Computed minimum direct gaps for crystals of space group F-43m

Calculations with PBEsol, carried out in GPAW, provide the minimum direct gaps of the 12 crystals of space group F-43m listed below. The calculations were performed on structures that had been relaxed beforehand with PBE. It should be kept in mind that the mean atomic mass follows from the composition and was not calculated.

| crystal | mean atomic mass (u) | minimum direct gap (eV) |
|---|---|---|
| SiCO4 | 17.35 | 5.9 |
| ZrSiO4 | 30.55 | 5.0 |
| MgZnAl4O8 | 23.26 | 4.2 |
| GeCO4 | 24.77 | 3.1 |
| SrCaHfTiO6 | 45.00 | 2.5 |
| K2ZrZnO4 | 37.35 | 2.1 |
| CsRbPtCl6 | 69.57 | 1.9 |
| K2ZrZnS4 | 45.38 | 1.7 |
| Al4CdSnO8 | 33.36 | 1.6 |
| K2ZrZnSe4 | 68.84 | 1.3 |
| BaNaZrBiO6 | 55.65 | 1.2 |
| AlCo4CuSe8 | 68.43 | 0.3 |

- The mean atomic mass tends to decrease as the minimum direct gap increases. Crystals whose minimum direct gap is larger mostly show a lower mean atomic mass.
- One exception is CsRbPtCl6, compared with BaNaZrBiO6. Although the minimum direct gap of CsRbPtCl6 is larger (1.9 eV against 1.2 eV), its mean atomic mass (69.57 u) is higher than that of BaNaZrBiO6 (55.65 u).
- The results for SrCaHfTiO6 and Al4CdSnO8 do not follow the tendency either. SrCaHfTiO6 shows the larger minimum direct gap of the two (2.5 eV compared with 1.6 eV), whereas its mean atomic mass, at 45.00 u, is higher than the value of 33.36 u obtained for Al4CdSnO8.
- Separating the 8 crystals that contain oxygen from the rest gives mean minimum direct gaps of 3.2 eV and 1.3 eV, respectively.